Below you will find 14 crystals of space group Imm2. Their effective electron mass and density were calculated with r2SCAN, and the unnamed code was the program used. Unlike the other columns, the mean atomic mass comes from the formula alone, not from the calculations.

\begin{tabular}{lrrr}
\hline
crystal & mean atomic mass (u) & electron mass (mₑ) & density (g/cm³) \\
\hline
ZnCd2S3 & 64.4 & 0.17 & 4.6 \\
Ga5SbAs4 & 77.0 & 0.04 & 5.4 \\
YSc3InN5 & 40.9 & 0.34 & 5.5 \\
Cd3TeSeS & 96.0 & 0.10 & 5.4 \\
ZnCd2Se3 & 87.9 & 0.10 & 5.5 \\
MgZn2Te3 & 89.6 & 0.14 & 4.9 \\
ScGa2InS6 & 49.2 & 0.19 & 3.8 \\
MgSiO3 & 20.1 & 0.39 & 3.9 \\
Cd3SeS2 & 80.1 & 0.13 & 5.0 \\
Ga5As4P & 67.9 & 0.07 & 5.1 \\
K4HfCO6 & 36.9 & 0.57 & 3.5 \\
Zn3Hg2Se5 & 99.2 & 0.06 & 6.5 \\
ZnCd2Te3 & 112.2 & 0.10 & 5.7 \\
MgZnCdTe3 & 97.5 & 0.14 & 5.0 \\
\hline
\end{tabular}

Among these crystals, K4HfCO6 has the largest effective electron mass (0.57 mₑ). The smallest value, 0.04 mₑ, is found for Ga5SbAs4. Next, compare density and effective electron mass. In this table, a higher density usually goes along with a smaller effective electron mass. Exceptions do occur, such as YSc3InN5 compared with Cd3SeS2. With 5.5 g/cm³ against 5.0 g/cm³, YSc3InN5 has the higher density, but its effective electron mass (0.34 mₑ) is larger than that of Cd3SeS2 (0.13 mₑ). Even with almost the same density, 5.5 g/cm³ for YSc3InN5 and 5.4 g/cm³ for Cd3TeSeS, these two crystals differ clearly in effective electron mass, at 0.34 mₑ and 0.10 mₑ.